## Computed minimum direct gap, electron affinity and ionisation energy of films with (11-20) faces

The following table presents the minimum direct gap, electron affinity and ionisation energy of 16 films with (11-20) faces, as calculated with optB88-vdW using CP2K 2026.2. Structural relaxation preceded these calculations and was performed with PBE.

\begin{tabular}{lrrrrr}
\hline
crystal & crystal structure & film & minimum direct gap (eV) & electron affinity (eV) & ionisation energy (eV) \\
\hline
AlGaB2N4(11-20) & P3m1 & 7.2 Å & 2.07 & 3.31 & 5.376 \\
SiGe3(11-20) & P3m1 & 8.0 Å, H-capped & 1.62 & 3.53 & 4.975 \\
TiSiC2(11-20) & P6\_3mc & 6.4 Å & 0.94 & 3.71 & 4.417 \\
Cd2TeSe(11-20) & P3m1 & 4.5 Å & 2.15 & 3.70 & 5.859 \\
Ga2PN(11-20) & P3m1 & 3.6 Å & 2.26 & 3.40 & 5.657 \\
B2PN(11-20) & P3m1 & 4.3 Å & 0.88 & 5.33 & 5.689 \\
Ge4SnC(11-20) & P3m1 & 7.8 Å & 0.23 & 4.39 & 4.557 \\
Al3Ga2SbAs4(11-20) & R3m & 4.1 Å & 1.82 & 3.83 & 5.517 \\
NaYS2(11-20) & R-3m & 6.0 Å & 1.65 & 3.10 & 4.748 \\
Ge2SnTeSe2(11-20) & P3m1 & 4.2 Å & 1.23 & 4.08 & 5.112 \\
AlGa4As5(11-20) & R3m & 6.1 Å & 0.65 & 4.69 & 5.089 \\
Al3As2P(11-20) & P3m1 & 6.0 Å & 0.52 & 5.19 & 5.621 \\
AlGaIn2N4(11-20) & P3m1 & 8.4 Å & 0.73 & 4.86 & 5.593 \\
Al4GaSbAs4(11-20) & R3m & 6.2 Å & 0.30 & 4.85 & 5.154 \\
HfAlN2F(11-20) & P-6m2 & 8.3 Å & 0.47 & 3.75 & 4.184 \\
Cu3AuSO(11-20) & R3m & 13.1 Å & 0.95 & 4.48 & 5.415 \\
\hline
\end{tabular}

Crystals with a larger electron affinity generally have a smaller minimum direct gap, although the relation is not strict. B2PN(11-20) and Ge4SnC(11-20) do not follow the tendency. The electron affinity is 5.33 eV for B2PN(11-20) and 4.39 eV for Ge4SnC(11-20), so larger for B2PN(11-20), while the minimum direct gap of B2PN(11-20) (0.88 eV) is larger than that of Ge4SnC(11-20) (0.23 eV). The crystals TiSiC2(11-20) and Cd2TeSe(11-20) are almost equal in electron affinity (3.71 eV and 3.70 eV) but distinctly different in minimum direct gap (0.94 eV and 2.15 eV). Of all the entries, Ga2PN(11-20) shows the largest minimum direct gap (2.26 eV), while Ge4SnC(11-20) shows the smallest minimum direct gap (0.23 eV).